## Project table of crystals that contain silver with volume per atom and density

We ran CHGNet 0.3.0 calculations in the chgnet package on 9 crystals that contain silver and collected their volume per atom and density in the table below.

```
crystal            volume per atom (Å³)  density (g/cm³)
PrAg2Si2 (I4/mmm)                19.676              7.0
MgAg3C (Pm-3m)                   16.331              7.3
CrAgSe2 (R3m)                    21.420              6.2
Ag3Sn (Pmmn)                     19.501              9.4
Ga2CuAgSe4 (I-4)                 24.126              5.4
LiAg3Cl4 (P-43m)                 26.085              3.8
AlAgTe2 (I-42d)                  31.201              5.2
Ag2PbO2 (C2/c)                   18.516              8.2
CoAg (WC type)                   14.843              9.3
```

The largest volume per atom belongs to AlAgTe2, with 31.201 Å³, and the smallest volume per atom to CoAg, with 14.843 Å³. If you sort by volume per atom, you will see the density fall as the volume per atom rises for most of the crystals, though not for every one. For Ag3Sn and MgAg3C the rule breaks down. The volume per atom is 19.501 Å³ for Ag3Sn and 16.331 Å³ for MgAg3C, while the density is 9.4 g/cm³ for Ag3Sn and 7.3 g/cm³ for MgAg3C, so the density of Ag3Sn is higher. The higher density of Ag3Sn compared with MgAg3C, despite its larger volume per atom, comes from its heavier atoms: 110.6 u on average against 72.0 u. Density is the mean atomic mass divided by the volume per atom, so nothing else is needed to explain it.